Crystals of space group Fmm2 that contain silicon: Poisson's ratio, longitudinal speed of sound, mean nearest-neighbour distance and transverse speed of sound

The Poisson's ratio, longitudinal speed of sound, mean nearest-neighbour distance and transverse speed of sound below were calculated for 6 crystals of space group Fmm2 that contain silicon with PET-MAD-S 1.6, using UPET.

| crystal | Poisson's ratio | longitudinal speed of sound (km/s) | mean nearest-neighbour distance (Å) | transverse speed of sound (km/s) |
|---|---|---|---|---|
| Cu2HgSiSe2S2 | 0.3253 | 4.18 | 2.2832 | 2.129 |
| Si9GeSn2 | 0.2823 | 6.01 | 2.4011 | 3.312 |
| ZrTa2MoSi2 | 0.2524 | 5.27 | 2.6070 | 3.031 |
| ZrTa2NbSi2 | 0.2381 | 5.46 | 2.6322 | 3.201 |
| Si3Ge | 0.2655 | 6.72 | 2.3642 | 3.799 |
| Si9Ge2Sn | 0.2731 | 6.34 | 2.3819 | 3.543 |

A larger mean nearest-neighbour distance tends to go with a lower Poisson's ratio. Si9GeSn2 and Si3Ge break the pattern. The mean nearest-neighbour distance of Si9GeSn2 is larger (2.4011 Å against 2.3642 Å), but its Poisson's ratio is higher (0.2823 against 0.2655).